Below you will find 9 crystals that contain manganese, each with its net spin moment per atom, degree of spin polarisation near the Fermi level and density of states near the Fermi level as calculated in VASP with r2SCAN. The crystal structures themselves had been relaxed beforehand with a different method, PBEsol.

<table>
<tr><th>crystal</th><th>net moment per atom (μB)</th><th>degree of spin polarisation (%)</th><th>DOS within 0.2 eV of the Fermi level (states/eV per atom)</th></tr>
<tr><td>Mn3ZnN (Pm-3m)</td><td>1.795</td><td>22.3</td><td>0.53</td></tr>
<tr><td>Mn3GaCo3Pb (P4mm)</td><td>1.812</td><td>45.3</td><td>0.74</td></tr>
<tr><td>MnCo2Ge (Heusler)</td><td>1.254</td><td>83.0</td><td>0.30</td></tr>
<tr><td>Mn3NiN (P4/mmm)</td><td>1.936</td><td>6.1</td><td>0.76</td></tr>
<tr><td>Mn2FePt (Pmmm)</td><td>2.393</td><td>18.8</td><td>0.88</td></tr>
<tr><td>Mn3Zn4Fe (P4/mmm)</td><td>1.528</td><td>54.8</td><td>0.57</td></tr>
<tr><td>MnPd (CsCl type)</td><td>2.268</td><td>46.8</td><td>0.49</td></tr>
<tr><td>Ta2MnFe (P4/mmm)</td><td>0.221</td><td>58.4</td><td>0.58</td></tr>
<tr><td>Mn3AlC (Pm-3m)</td><td>1.255</td><td>53.1</td><td>0.72</td></tr>
</table>

There is a tendency for a larger net spin moment per atom to go with a lower degree of spin polarisation near the Fermi level. It is a tendency, not a strict rule. An example that does not fit is MnPd, whose net spin moment per atom of 2.268 μB is larger than the 1.795 μB of Mn3ZnN, while its degree of spin polarisation near the Fermi level, at 46.8 %, is higher than the 22.3 % of Mn3ZnN. MnCo2Ge has the highest degree of spin polarisation near the Fermi level in the table, at 83.0 %. The lowest degree of spin polarisation near the Fermi level belongs to Mn3NiN, at 6.1 %.